## Films that contain oxygen: mean nearest-neighbour distance and surface energy

The values in the following table are the mean nearest-neighbour distance and surface energy of 14 films that contain oxygen. I obtained them from MACE-MPA-0 calculations carried out in MACE 0.3.16.

| crystal | crystal structure | film | mean nearest-neighbour distance (Å) | surface energy (J/m²) |
|---|---|---|---|---|
| MgO(001) | Pm-3n | 9.4 Å | 1.94 | 2.1 |
| HfO2(001) | I4_1/amd | 7.9 Å | 2.07 | 1.2 |
| SnO2(100) | rutile | 9.7 Å | 2.06 | 1.1 |
| MgZnO2(100) | Pmn2_1 | 6.6 Å | 1.93 | 1.1 |
| TiRuO4(100) | P-42_1m | 7.0 Å | 1.90 | 0.9 |
| GeO2(100) | rutile | 4.4 Å | 1.84 | 0.8 |
| Cu2O(111) | Pn-3m | 5.0 Å | 1.85 | 0.8 |
| Y2TeO6(10-11) | R-3 | 4.9 Å | 1.98 | 0.7 |
| SiO2(100) | P4_32_12 | 7.6 Å | 1.63 | 0.5 |
| ZrGeO4(100) | Cmmm | 6.5 Å | 1.91 | 0.5 |
| K2Si2Pb2O7(10-10) | P-3 | 14.9 Å | 1.90 | 0.4 |
| Ag2SO4(001) | Fddd | 9.2 Å | 1.74 | 0.3 |
| MgSiO3(100) | C2/m | 12.3 Å | 1.72 | 0.2 |
| Ti2CO2(100) | I-4m2 | 6.5 Å | 1.89 | 0.1 |

Where one crystal has a higher surface energy than another, its mean nearest-neighbour distance is usually larger too. SiO2(100) has a higher surface energy than Ti2CO2(100) (0.5 J/m² against 0.1 J/m²), yet its mean nearest-neighbour distance is smaller: 1.63 Å against 1.89 Å. The mean nearest-neighbour distance ranges from 1.63 Å for SiO2(100) to 2.07 Å for HfO2(001).